### The Fermi velocity and density of states near the Fermi level of crystals that contain hafnium

Here we turn to 17 crystals that contain hafnium, whose Fermi velocity and density of states near the Fermi level were calculated with LDA. All calculations were made in ABINIT, and the table below sets out the results. The structures used here are not relaxed with the present method but had been relaxed earlier with PBEsol.

```
crystal            mean Fermi velocity (×10⁵ m/s)  DOS within 0.2 eV of the Fermi level (states/eV per atom)
HfC (NiAs type)                              4.80                                                       0.23
ZrHfN2 (P4/mmm)                             10.44                                                       0.30
HfN (rock salt)                             11.00                                                       0.30
HfN (zinc blende)                            7.39                                                       0.32
HfNbC2 (P-3m1)                               5.26                                                       0.33
ZrHfNO (R3m)                                 7.06                                                       0.37
HfTiN2 (P4/mmm)                              7.58                                                       0.40
HfTiNO (R3m)                                 5.48                                                       0.42
HfWC2 (P-3m1)                                3.90                                                       0.42
HfCrNO (R3m)                                 2.51                                                       0.43
HfPt (Cmcm)                                  4.58                                                       0.43
HfAl (Cmcm)                                  4.62                                                       0.60
HfCrSiC (R3m)                                2.33                                                       0.60
HfNi (Cmcm)                                  3.33                                                       0.62
HfN (WC type)                                3.50                                                       0.74
HfNi2 (I4/mmm)                               3.38                                                       0.76
Hf2ZnPd (Heusler)                            3.09                                                       1.24
```

A higher density of states near the Fermi level mostly goes together with a lower Fermi velocity in this table, although some crystals depart from this. One departure from the rule is found in HfTiN2, whose density of states near the Fermi level of 0.40 states/eV per atom is higher than the 0.23 states/eV per atom of HfC, while its Fermi velocity of 7.58 ×10⁵ m/s is higher than the 4.80 ×10⁵ m/s of HfC. The density of states near the Fermi level spans a range from 0.23 states/eV per atom for HfC up to 1.24 states/eV per atom for Hf2ZnPd.

A word of caution is in order: the calculations do not establish that each of these crystals can be made, and some of them exist only on paper.